The table lists 21 crystals with the rock-salt structure together with their density and mean nearest-neighbour distance. All values were calculated with SevenNet-0 in SevenNet.

| crystal | density (g/cm³) | mean nearest-neighbour distance (Å) |
|---|---|---|
| NiO | 6.590 | 2.11 |
| CuO | 6.945 | 2.12 |
| WN | 15.802 | 2.18 |
| MnO | 5.151 | 2.25 |
| CoSi | 5.950 | 2.30 |
| NaF | 2.696 | 2.35 |
| TmN | 10.881 | 2.41 |
| YO | 6.066 | 2.43 |
| SnO | 6.711 | 2.55 |
| TaGe | 12.119 | 2.59 |
| HfGe | 10.417 | 2.72 |
| GeS | 4.300 | 2.72 |
| ScAs | 4.803 | 2.75 |
| ZrGe | 6.516 | 2.75 |
| GdS | 7.145 | 2.80 |
| SmS | 6.652 | 2.83 |
| SnS | 5.002 | 2.92 |
| NaBr | 3.113 | 3.02 |
| InBi | 8.497 | 3.16 |
| LaTe | 6.478 | 3.24 |
| SrTe | 4.694 | 3.36 |

For the density, the two ends of the range are WN and NaF. WN sits at the top with 15.802 g/cm³, and NaF sits at the bottom with 2.696 g/cm³. Put the density column next to the mean nearest-neighbour distance column and no pattern appears. In this set there is no clear link between them. Compare NiO with LaTe. With a density of 6.590 g/cm³ and 6.478 g/cm³, the two are close. With a mean nearest-neighbour distance of 2.11 Å and 3.24 Å, they are not.